This table holds calculated values, not measured ones: the transverse speed of sound, maximum zone-centre phonon frequency without LO shift and longitudinal speed of sound of 12 crystals of space group Pmn2_1, obtained with SevenNet-0 in SevenNet.

```
crystal	transverse speed of sound (km/s)	max. phonon at Γ, no LO shift (cm⁻¹)	longitudinal speed of sound (km/s)
TiCo2MoSi2	2.8	381.7	6.462
NbHN	3.0	1472.8	6.348
TaNbO4	3.0	593.8	6.082
NbNF	3.0	694.1	6.015
NiRuSi2	2.8	366.8	5.863
TaRuO4	2.7	699.7	5.860
TaIrO4	2.3	679.7	5.173
PdRuSiGe	2.1	298.4	4.858
PdPtSi2	1.7	325.6	4.437
PtIrSi2	1.7	332.5	4.127
Mg2TeSe	2.0	259.5	4.018
In2SeS	1.4	263.8	2.696
```

Crystals with a higher transverse speed of sound mostly have a higher maximum zone-centre phonon frequency without LO shift as well. The tendency does not hold for TaNbO4 and TaRuO4. The transverse speed of sound of TaNbO4 is 3.0 km/s and that of TaRuO4 is 2.7 km/s, but the maximum zone-centre phonon frequency without LO shift of TaNbO4, 593.8 cm⁻¹, is lower than the 699.7 cm⁻¹ of TaRuO4.

The maximum zone-centre phonon frequency without LO shift ranges from 259.5 cm⁻¹ for Mg2TeSe to 1472.8 cm⁻¹ for NbHN. Averaged over the 3 crystals that contain niobium, the maximum zone-centre phonon frequency without LO shift is 920.2 cm⁻¹, compared with 400.9 cm⁻¹ for the remaining crystals.